The table lists the minimum direct gaps of 8 crystals that contain tantalum, calculated with G0W0@HSE06 in VASP 6.6.1. The structures are relaxed with r2SCAN first and then used as they are. We take the mean atomic mass from the formula. It is not a calculation result.

| crystal | structure | mean atomic mass (u) | minimum direct gap (eV) |
|---|---|---|---|
| TaAlPb2O6 | P4/mmm | 72 | 3.1 |
| Ba2TaBiO6 | Fm-3m | 76 | 4.2 |
| Ba2LaTaO6 | C2/m | 69 | 5.6 |
| Ba2TaAlO6 | Fm-3m | 58 | 5.8 |
| Ba2TaGaO6 | Fm-3m | 62 | 6.1 |
| ScTaO4 | C2/c | 48 | 6.2 |
| LaTaO4 | C2/c | 64 | 6.4 |
| YTaO4 | C2/c | 56 | 6.6 |

The minimum direct gap ranges from 3.1 eV for TaAlPb2O6 up to 6.6 eV for YTaO4. The minimum direct gap and the mean atomic mass mostly move in opposite directions across the table. LaTaO4 and Ba2TaAlO6 go the other way. LaTaO4 has the larger minimum direct gap, 6.4 eV against 5.8 eV, and still its mean atomic mass is higher, 64 u against 58 u. The minimum direct gap hardly separates Ba2TaGaO6 (6.1 eV) from ScTaO4 (6.2 eV), while the mean atomic mass does: 62 u against 48 u. Moving one element down its group, the minimum direct gap shows no steady trend: ScTaO4 6.2 eV, YTaO4 6.6 eV, LaTaO4 6.4 eV.